**Computed band gaps for a set of crystals that contain sodium**

The table below lists the band gaps of 15 crystals that contain sodium, calculated with MS2 in VASP. All structures were first relaxed with PBEsol and then used unchanged in the calculations. The mean atomic mass is derived from the formula alone and is included for reference.

| crystal | structure | band gap (eV) | mean atomic mass (u) |
|---|---|---|---|
| NaTlO2 | R-3m | 0.77 | 64.84 |
| Na6S2ClO8F | Fm-3m | 5.35 | 21.36 |
| Na3Bi | Fm-3m | 0.00 | 69.49 |
| Na2YTe2F | Cmmm | 1.18 | 68.18 |
| Na2Zn2TeC | Pmm2 | 0.26 | 52.73 |
| Na2Ag2TeSe | P4mm | 0.43 | 78.05 |
| Na2Cd2TeC | Pmm2 | 0.00 | 68.40 |
| NaLiFe2As2 | P4mm | 0.00 | 48.58 |
| NaGaSi | P4/nmm | 0.00 | 40.27 |
| K2Na3F5 | R-3m | 6.54 | 24.22 |
| NaNbO3 | Cmcm | 2.02 | 32.78 |
| NaHO | P2_1/m | 3.41 | 13.33 |
| NaMnH3 | cubic perovskite | 1.18 | 16.19 |
| NaF | rock salt | 6.58 | 20.99 |
| NaH | rock salt | 4.28 | 12.00 |

Averaged over the 4 crystals that contain fluorine, the band gap is 4.91 eV. The remaining crystals average 1.12 eV. Crystals with a larger band gap generally have a lower mean atomic mass, although the trend is not without exceptions. For Na2YTe2F and NaGaSi the pattern is reversed: Na2YTe2F has the larger band gap (1.18 eV vs 0.00 eV) but the higher mean atomic mass (68.18 u vs 40.27 u).